# Computed maximum gap near the Fermi level, maximum shift of a host atom and outward shift of the neighbours in point defects in crystals that contain aluminium

Here I collect 9 point defects in crystals that contain aluminium together with their maximum gap near the Fermi level, maximum shift of a host atom and outward shift of the neighbours. All values come from my own r2SCAN calculations in VASP.

```
crystal    crystal structure                                             defect  max. gap near the Fermi level (eV)  max. shift of a host atom (Å)  mean outward shift of neighbours (Å)
AlIn4P5                  R3m          P vacancy (site 3 of 5), cell of 29 atoms                                 0.4                           0.42                                 -0.27
Al6P5N                  P31m          P vacancy (site 1 of 2), cell of 35 atoms                                 1.5                           0.36                                 -0.17
Al2BP3                  P3m1         Al vacancy (site 1 of 2), cell of 23 atoms                                 0.9                           0.21                                 -0.07
AlAs             zinc blende                       As vacancy, cell of 31 atoms                                 1.3                           0.20                                 -0.20
GaAlSb2                   Pm         Ga vacancy (site 1 of 3), cell of 23 atoms                                 0.5                           0.19                                 -0.16
AlIn4As5                Imm2  Al-on-In antisite (site 1 of 2), cell of 30 atoms                                 0.6                           0.15                                 -0.14
Al4SbAsP2                R3m  As-on-Al antisite (next to 4 P), cell of 32 atoms                                 0.2                           0.15                                  0.11
Al3Ga5N8                P3m1  Al-on-Ga antisite (site 5 of 5), cell of 48 atoms                                 2.9                           0.06                                 -0.05
AlGa2As3              Cmc2_1                Ga-on-Al antisite, cell of 36 atoms                                 1.3                           0.00                                  0.00
```

As a rough rule, the larger the outward shift of the neighbours, the smaller the maximum shift of a host atom, with some exceptions. Compare the Al vacancy in Al2BP3 and the Ga vacancy in GaAlSb2. The outward shift of the neighbours is -0.07 Å for the Al vacancy in Al2BP3 and -0.16 Å for the Ga vacancy in GaAlSb2, the maximum shift of a host atom 0.21 Å and 0.19 Å. Here the crystal with the larger outward shift of the neighbours has the larger maximum shift of a host atom, contrary to the trend. Splitting the table into the 3 crystals that contain gallium and the rest, I find mean values of maximum shift of a host atom of 0.08 Å and 0.25 Å. Of the crystals in the table, the P vacancy in AlIn4P5 has the largest maximum shift of a host atom (0.42 Å) and the Ga-on-Al antisite in AlGa2As3 the smallest (0.00 Å).